Results for crystals that contain oxygen, band gap and mean nearest-neighbour distance

This table covers 9 crystals that contain oxygen. For each, the band gap and mean nearest-neighbour distance were computed with PBEsol. Quantum ESPRESSO was used.

```
crystal                   band gap (eV)  mean nearest-neighbour distance (Å)
HgO (R3m)                         0.000                               2.2194
CuWO3 (cubic perovskite)          0.000                               2.0902
BaGe2PbO6 (P4/mmm)                0.000                               2.0995
ZnSiO3 (R3c)                      3.735                               1.8223
K3TaO8 (I-42m)                    3.213                               1.8371
MgTiO3 (R3c)                      3.466                               1.8891
Ga2SnO4 (Ama2)                    2.951                               1.8849
Ge4PbO9 (C2)                      3.667                               1.8166
CaLaTiAlO6 (F-43m)                2.906                               2.0434
```

The mean nearest-neighbour distance and the band gap tend to move in opposite directions. A larger mean nearest-neighbour distance is mostly found with a smaller band gap. ZnSiO3 is an exception. Its mean nearest-neighbour distance is larger than that of Ge4PbO9 (1.8223 Å against 1.8166 Å). Yet its band gap, 3.735 eV, is larger than that of Ge4PbO9, 3.667 eV.